## Calculated effective hole mass, band gap and mean nearest-neighbour distance of crystals that contain gallium

The table below lists the effective hole mass, band gap and mean nearest-neighbour distance of 13 crystals that contain gallium. All values were calculated with r2SCAN in VASP 6.6.1.

```
crystal              hole mass (mₑ)  band gap (eV)  mean nearest-neighbour distance (Å)
YScGa2N4 (I-4)                 1.92            2.9                               2.0267
VGaO4 (Cmcm)                   1.80            3.5                               1.7521
BaZrGa2O6 (P4/mmm)             1.18            1.9                               2.0597
ScGaBN3 (P-3m1)                1.09            0.9                               1.8280
ZnAl3GaCdO8 (R3m)              1.09            3.5                               1.9413
Ga3InS6 (P1)                   0.94            2.3                               2.2745
ScGa3N4 (Pm)                   0.56            2.6                               1.9605
Y2Sc2GaN5 (C2/m)               0.51            0.9                               2.1894
GaAlP2 (Pmc2_1)                0.37            1.7                               2.3617
AlGaCu2Se4 (P222_1)            0.34            1.0                               2.4098
AlGa2AsP2 (I-4m2)              0.25            1.8                               2.3851
Ga4SbAsP2 (Pm)                 0.19            0.6                               2.4140
Ga3In3As5P (P1)                0.09            0.5                               2.4797
```

In most cases, a larger band gap goes together with a larger effective hole mass. Compare AlGa2AsP2 and ScGaBN3: the band gap is larger for AlGa2AsP2 (1.8 eV as opposed to 0.9 eV), yet the effective hole mass of AlGa2AsP2 is smaller, at 0.25 mₑ against 1.09 mₑ. Averaged over the 3 crystals that contain oxygen, the band gap is 3.0 eV, compared with 1.5 eV for the rest. Whether all of these crystals can be made is not something these calculations can tell. Some of them are known only on paper.